I calculated the refractive indices at 193 nm of 12 crystals of three elements with LDA, using Elk, and the table lists the results. The structures used here had been relaxed beforehand with r2SCAN, not with the method of the calculations themselves. The column of mean atomic mass needs no calculation, since the formula fixes it.

| crystal | refractive index at 193 nm | mean atomic mass (u) |
|---|---|---|
| Al7InP8 (P-3m1) | 0.9 | 34 |
| CdPbP2 (P-4m2) | 1.1 | 95 |
| CdSnP2 (P-4m2) | 1.1 | 73 |
| NbCo2Ag (Heusler) | 1.1 | 80 |
| TiPbSe3 (cubic perovskite) | 1.1 | 98 |
| Pb3Te2Se (I4/mmm) | 1.3 | 159 |
| Ge3Te2Se (I4/mmm) | 1.8 | 92 |
| MoSiGe (P3_212) | 2.1 | 66 |
| Ba3P2S8 (P-3m1) | 2.2 | 56 |
| Ba2CuO3 (Immm) | 2.2 | 64 |
| PbTiO3 (cubic perovskite) | 2.3 | 61 |
| Al8Pt5Ru3 (Pm-3m) | 2.6 | 93 |

Sorting the crystals by mean atomic mass brings no clear order into their refractive index at 193 nm. Compare Ge3Te2Se and Al8Pt5Ru3: similar mean atomic mass, 92 u and 93 u, but distinctly different refractive index at 193 nm, 1.8 and 2.6. Of the crystals listed, Al8Pt5Ru3 has the highest refractive index at 193 nm, 2.6, and Al7InP8 the lowest, 0.9.